For this report, 15 crystals of space group P3m1 were studied. Their mean nearest-neighbour distances, as calculated with SevenNet-0+D3(BJ) in SevenNet 0.13.0, are shown in the table. The mean atomic mass is included for comparison. It is found from the formula rather than from the calculations.

```
crystal	mean nearest-neighbour distance (Å)	mean atomic mass (u)
YAlInN3	2.24	45.5
Al2GaP3	2.36	36.1
Rb2KNb3O9	2.10	42.2
LaLuO3	2.27	72.4
Ga3AlN4	1.93	36.5
CaZnCdTe3	2.78	100.1
Mo2Se3S	2.49	76.8
W4TeSe7	2.56	118.0
W2TeSe2S	2.53	114.2
Ga3InSe2S2	2.46	68.3
GaInSe2	2.57	85.6
TiSn3Se4S4	2.60	70.7
AlGa5N6	1.94	38.3
In5BP2N4	2.08	58.6
MgZn3O4	1.98	35.6
```

The mean nearest-neighbour distance and the mean atomic mass seem to follow each other: in most cases, a crystal with a larger mean nearest-neighbour distance also has a higher mean atomic mass. An exception is Al2GaP3: its mean nearest-neighbour distance is larger than that of In5BP2N4 (2.36 Å against 2.08 Å), yet its mean atomic mass is lower (36.1 u against 58.6 u).